**Calculated values of change in volume per atom, distance to the site's neighbours and gap between filled and empty levels for point defects in crystals that contain lithium**

Calculated change in volume per atom, distance to the site's neighbours and gap between filled and empty levels of 9 point defects in crystals that contain lithium are collected in the table. All values were obtained with r2SCAN+rVV10 in the unnamed plane-wave code.

| crystal | crystal structure | defect | change in volume (%) | mean distance to neighbours (Å) | gap between filled and empty levels (eV) |
|---|---|---|---|---|---|
| LiAuF6 | R-3 | Ag-doped, cell of 32 atoms | -0.6 | 1.894 | 1.5 |
| CsLiMoO4 | F-43m | Mg-doped, cell of 28 atoms | 2.5 | 1.899 | 0.0 |
| SrLiTiH6 | F-43m | Cd-doped, cell of 36 atoms | 2.7 | 1.952 | 0.0 |
| Li2MnN2 | P-3m1 | C-doped, cell of 45 atoms | 0.7 | 2.008 | 0.2 |
| LiO | P6_3/mmc | Zn-doped, cell of 72 atoms | 1.1 | 2.091 | 0.2 |
| Na2LiCuSe2 | P-6m2 | 12.5% Cl | 3.8 | 2.410 | 0.0 |
| Li4Zn4AsP3 | P-43m | Sn-doped, cell of 48 atoms | 1.4 | 2.597 | 0.0 |
| LiCl | Immm | Zn-doped, +1.5% biaxial strain in the (110) plane, cell of 54 atoms | 0.8 | 2.689 | 0.8 |
| LiGaTe2 | R3m | 14.3% Hg | 2.0 | 2.842 | 0.0 |

Across these crystals, the distance to the site's neighbours does not follow the gap between filled and empty levels in any clear way. The largest distance to the site's neighbours in the set belongs to LiGaTe2 with 14.3% Hg, at 2.842 Å, while Ag-doped LiAuF6 has the smallest distance to the site's neighbours, at 1.894 Å.